The table below lists the minimum direct gap and volume per atom of 8 crystals of space group P3m1, which I calculated with LDA in VASP.

```
crystal	minimum direct gap (eV)	volume per atom (Å³)
Cd5HgTe6	0.231	33.2
SiSn	0.309	26.2
In2SeS	0.419	26.4
Ga5InN6	0.932	11.7
Si2Ge	1.014	20.5
Sn3Se2S4	1.043	22.7
Zn5CdS6	1.596	19.5
Si3GeO8	4.756	17.7
```

I see a tendency for the volume per atom to run against the minimum direct gap: where the minimum direct gap is larger, the volume per atom is mostly smaller. Not every crystal fits. Compared with Ga5InN6, Sn3Se2S4 has a larger minimum direct gap (1.043 eV versus 0.932 eV) but a larger volume per atom (22.7 Å³ versus 11.7 Å³). Cd5HgTe6 has the largest volume per atom in the table, at 33.2 Å³, and Ga5InN6 the smallest volume per atom, at 11.7 Å³.